### Table of band gap, maximum zone-centre phonon frequency without LO shift, refractive index and density for crystals that contain oxygen

We calculated the band gap, maximum zone-centre phonon frequency without LO shift, refractive index and density of 9 crystals that contain oxygen with PBE, using VASP 6.6.1, and list them in the following table.

\begin{tabular}{lrrrrr}
\hline
crystal & structure & band gap (eV) & max. phonon at Γ, no LO shift (cm⁻¹) & long-wavelength refractive index & density (g/cm³) \\
\hline
Mg3ZnO4 & Cm & 2.52 & 530.6 & 1.82 & 3.439 \\
PbTiO3 & cubic perovskite & 1.64 & 462.1 & 2.92 & 8.051 \\
Na3NbO8 & I-42m & 2.82 & 879.6 & 1.67 & 3.075 \\
ZrGeO4 & P2\_1 & 2.96 & 732.1 & 2.28 & 5.751 \\
CsLi3O2 & P-3m1 & 2.06 & 858.4 & 1.65 & 2.292 \\
SrMgTi2O6 & I4mm & 2.53 & 819.8 & 2.07 & 3.744 \\
HfSiO4 & F-43m & 4.78 & 1055.4 & 1.49 & 3.207 \\
Ti2GeO6 & C222 & 3.66 & 968.3 & 1.80 & 2.536 \\
TiO2 & I4\_1/amd & 2.10 & 602.4 & 2.59 & 3.777 \\
\hline
\end{tabular}

- PbTiO3 has the highest density (8.051 g/cm³) and CsLi3O2 the lowest density (2.292 g/cm³).
- The density is usually higher where the refractive index is higher.
- Exceptions exist. One is Ti2GeO6, whose refractive index of 1.80 is higher than the 1.49 of HfSiO4, while its density of 2.536 g/cm³ is lower than the 3.207 g/cm³ of HfSiO4.